**Point defects in crystals that contain calcium and their calculated distance to the site's neighbours and density of states near the Fermi level**

The table below lists the distance to the site's neighbours and density of states near the Fermi level of 11 point defects in crystals that contain calcium, calculated with PBEsol in VASP.

| crystal | crystal structure | defect | mean distance to neighbours (Å) | DOS within 0.4 eV of the Fermi level (states/eV per atom) |
|---|---|---|---|---|
| CaAgGe | P-62m | 11.1% In | 3.1188 | 0.47 |
| CaAl2Si2 | P-3m1 | In-doped, cell of 30 atoms | 2.6927 | 0.21 |
| CaSi2 | R-3m | 25% Sc | 2.8077 | 0.27 |
| CaHfCu7Hg3 | Pm | 14.3% Ag | 2.7800 | 0.48 |
| CaSiGe | R3m | 25% Sb | 2.6461 | 0.34 |
| CaPdPb | P-62m | 16.7% Au | 3.0037 | 0.46 |
| CaNiGeH | P4/nmm | 12.5% Ga | 2.3527 | 0.38 |
| Ca3Cu2Cl2O4 | I4/mmm | 25% P | 2.2179 | 0.33 |
| CaHfAs2 | R-3m | Sc-doped, −0.5% biaxial strain in the (0001) plane, cell of 28 atoms | 2.7265 | 0.19 |
| CaNiH3 | cubic perovskite | Pb-doped, cell of 40 atoms | 2.5938 | 0.18 |
| CaIn2Si2 | P4mm | 8.33% Pb | 3.1283 | 0.23 |

Of the crystals listed, CaIn2Si2 with 8.33% Pb has the largest distance to the site's neighbours, at 3.1283 Å, while Ca3Cu2Cl2O4 with 25% P has the smallest, at 2.2179 Å. The density of states near the Fermi level does not follow the distance to the site's neighbours in any recognisable pattern here.